What you see in the table are the band gaps of 12 crystals that contain sulfur, calculated with optB88-vdW using SIESTA. We took the structures as relaxed with PBE and did not relax them again. We didn't compute the mean atomic mass. It is set by the formula of each crystal.

| crystal | band gap (eV) | mean atomic mass (u) |
|---|---|---|
| LiScS2 (R-3m) | 1.49 | 29 |
| MgHg3SeS3 (Pm) | 0.19 | 100 |
| NaLiH2S2 (Pccm) | 3.39 | 16 |
| ZnHg4S5 (R3m) | 0.00 | 103 |
| NaAgH2S2 (Pccm) | 1.91 | 33 |
| GeSn4Te4S (R3m) | 0.36 | 109 |
| HfW3S4O4 (Cmmm) | 0.00 | 77 |
| GeS2 (Fdd2) | 2.18 | 46 |
| SiGeTeS3 (P1) | 1.36 | 54 |
| MgCdC2S6 (R-3) | 0.87 | 35 |
| SiGeTeS3 (P2) | 1.70 | 54 |
| KNaH2S2 (Pccm) | 2.93 | 21 |

Roughly speaking, the crystals with the higher mean atomic mass are the ones with the smaller band gap, though there are exceptions. Not every pair fits. For GeS2 the mean atomic mass is 46 u and for LiScS2 it is 29 u, so GeS2 is ahead there. Its band gap, however, is larger: 2.18 eV for GeS2, 1.49 eV for LiScS2. Group the crystals into those that contain sodium, 3 of them, and the others. The mean band gap is 2.74 eV for the first group and 0.91 eV for the second.

Calculations like these do not tell us whether all of these crystals can be made, and some exist only on paper.